# Longitudinal speed of sound and volume per atom for a set of crystals of space group Pm-3m

For 7 crystals of space group Pm-3m, I calculated the longitudinal speed of sound and volume per atom with PBEsol in Quantum ESPRESSO 7.5. The results are in the table below.

```
crystal   longitudinal speed of sound (km/s)  volume per atom (Å³)
Cs3RbI4                                2.078                 54.07
K3NaI4                                 2.594                 40.46
LiAg3Br4                               3.230                 22.53
K4IF3                                  3.633                 27.84
Na4ICl3                                3.804                 25.31
K4BrF3                                 4.039                 24.24
K4ClF3                                 4.457                 22.33
```

The longitudinal speed of sound and the volume per atom tend to move in opposite directions: crystals with a higher longitudinal speed of sound mostly show a smaller volume per atom. This does not hold for Na4ICl3 and LiAg3Br4. The longitudinal speed of sound of Na4ICl3 is higher, at 3.804 km/s against 3.230 km/s, but its volume per atom is larger, at 25.31 Å³ against 22.53 Å³. The series K4ClF3 4.457 km/s, K4BrF3 4.039 km/s, K4IF3 3.633 km/s varies a single element down its group, and the longitudinal speed of sound drops with each step.